# Calculated substitution energy and maximum gap near the Fermi level of point defects in crystals that contain phosphorus

Each row of the table below is one of 9 point defects in crystals that contain phosphorus. The columns give the substitution energy and maximum gap near the Fermi level, which we calculated with r2SCAN in VASP.

| crystal | crystal structure | defect | substitution energy (eV) | max. gap near the Fermi level (eV) |
|---|---|---|---|---|
| Ga4Sb2AsP | Pm | Se-doped, cell of 32 atoms | 0.405 | 0.29 |
| GaP | wurtzite | Ti-doped, cell of 36 atoms | 0.456 | 0.82 |
| SrCd2AsP | P4mm | Au-doped, cell of 30 atoms | 0.547 | 1.23 |
| P | – | Si-doped, sheet, cell of 32 atoms | 1.020 | 1.16 |
| MgSiP2 | I-42d | In-doped, cell of 40 atoms | 1.928 | 1.62 |
| AlGaIn2As2P2 | Fmm2 | Fe-doped, cell of 32 atoms | 1.935 | 0.27 |
| Al5GaAs3P3 | P3m1 | Pb-doped, cell of 48 atoms | 2.747 | 0.76 |
| AlGa3P4 | P-4m2 | C-doped, cell of 32 atoms | 3.026 | 1.73 |
| RuP3 | P-1 | Te-doped, cell of 48 atoms | 3.098 | 1.07 |

The maximum gap near the Fermi level was largest for C-doped AlGa3P4 at 1.73 eV and smallest for Fe-doped AlGaIn2As2P2 at 0.27 eV. Sorting the crystals by substitution energy did not put the maximum gap near the Fermi level in any clear order. Averaged over the 4 crystals that contain arsenic, the maximum gap near the Fermi level was 0.64 eV. Averaged over the others, it was 1.28 eV. The defect energies were for neutral defects, with atoms exchanged with the pure elements.